The minimum direct gaps of crystals that contain bismuth

I ran HSE06 calculations in PySCF 2.15.1 for 10 crystals that contain bismuth, and the table gives the minimum direct gaps that came out of them. The geometries were fixed in advance by a relaxation with PBE+D3(BJ), and these calculations used them as they were. Unlike the other columns, the mean atomic mass follows from the formula alone.

<table>
<tr><th>crystal</th><th>structure</th><th>mean atomic mass (u)</th><th>minimum direct gap (eV)</th></tr>
<tr><td>VBiC2</td><td>P6_3mc</td><td>71</td><td>0.7</td></tr>
<tr><td>CuBiI2Br2</td><td>P2/m</td><td>114</td><td>0.8</td></tr>
<tr><td>BiTeF</td><td>P6_3mc</td><td>119</td><td>1.8</td></tr>
<tr><td>BiSbTeSe2</td><td>R3m</td><td>123</td><td>0.7</td></tr>
<tr><td>BiTeCl</td><td>P6_3mc</td><td>124</td><td>1.7</td></tr>
<tr><td>BiSbTe2Se</td><td>R3m</td><td>133</td><td>0.2</td></tr>
<tr><td>Bi2Te2ICl</td><td>P3m1</td><td>139</td><td>1.4</td></tr>
<tr><td>Bi2Te2S</td><td>R-3m</td><td>141</td><td>0.5</td></tr>
<tr><td>BiI3</td><td>P-31m</td><td>147</td><td>2.7</td></tr>
<tr><td>Bi2Te3</td><td>R-3m</td><td>160</td><td>0.6</td></tr>
</table>

I find the largest minimum direct gap for BiI3, 2.7 eV, and the smallest for BiSbTe2Se, 0.2 eV. In this table I see no clear relation between the mean atomic mass and the minimum direct gap. The mean minimum direct gap is 1.6 eV for the 3 crystals that contain iodine and 0.9 eV for all other crystals here.